## Crystals that contain silicon compared by bulk modulus, estimated Vickers hardness and transverse speed of sound

Using PBEsol in the unnamed plane-wave code, we computed the bulk modulus, estimated Vickers hardness and transverse speed of sound of 13 crystals that contain silicon. The table summarizes what came out. Do not count the mean atomic mass among the computed results. It is fixed by the formula.

```
crystal         bulk modulus (GPa)  mean atomic mass (u)  estimated Vickers hardness (GPa)  transverse speed of sound (km/s)
SiSn (P2_1)                     37                  73.4                              4.09                               2.3
SiSn (C2/m)                     62                  73.4                              5.73                               2.9
Si5Sn2C (Cmm2)                  87                  48.7                              6.57                               3.3
Si3Sn (C2/m)                    76                  50.7                              7.18                               3.6
Si3Ge11 (R3m)                   73                  63.1                              7.94                               3.3
Si6GeSn (Cm)                    82                  45.0                              7.98                               3.9
SiGe3 (P-4m2)                   75                  61.5                              8.03                               3.4
SiGe (C2/m)                     81                  50.4                              8.53                               3.8
Si9Ge5 (R3m)                    85                  44.0                              8.77                               4.1
Si13Ge (R3)                     92                  31.3                              9.19                               4.9
Si2GeN4 (Pm)                   221                  26.4                             15.54                               5.1
SiGe5N8 (I-4)                  203                  35.9                             16.07                               4.4
Si7GeC8 (P3m1)                 218                  22.8                             27.28                               7.1
```

The estimated Vickers hardness spans a range from 4.09 GPa for SiSn (P2_1) up to 27.28 GPa for Si7GeC8. Sorting by transverse speed of sound and by estimated Vickers hardness gives broadly similar orders, since crystals with a higher transverse speed of sound tend to have a higher estimated Vickers hardness.

Si3Sn and Si3Ge11 go against this tendency. The transverse speed of sound of Si3Sn (3.6 km/s) is higher than that of Si3Ge11 (3.3 km/s), yet its estimated Vickers hardness (7.18 GPa) is lower than the estimated Vickers hardness of Si3Ge11 (7.94 GPa). For the 5 crystals that contain tin, the mean estimated Vickers hardness comes to 6.31 GPa. For all others it comes to 12.67 GPa.